Table of mean nearest-neighbour distance and surface energy for films with (100) faces

Below are the mean nearest-neighbour distance and surface energy of 7 films with (100) faces. All values were calculated with r2SCAN using the unnamed plane-wave code.

```
crystal,crystal structure,film,mean nearest-neighbour distance (Å),surface energy (J/m²)
Sc5GeTe4(100),I4/m,18.2 Å,2.7587,0.8
Al2Pt(100),I4/mcm,12.2 Å,2.5575,1.5
AlCu(100),C2/m,13.9 Å,2.4505,1.5
Ti2NiPtSi2(100),Pmn2_1,3.7 Å,2.4012,2.4
TaNbN(100),P4/nmm,7.9 Å,2.1305,2.6
YSc4N5(100),C2/m,9.4 Å,2.0967,3.1
MgGa2SiN4(100),I-42m,11.4 Å,1.8204,3.5
```

As a rough rule here, the larger the mean nearest-neighbour distance, the lower the surface energy. Of the crystals in the table, Sc5GeTe4(100) has the largest mean nearest-neighbour distance, at 2.7587 Å, and MgGa2SiN4(100) the smallest, at 1.8204 Å.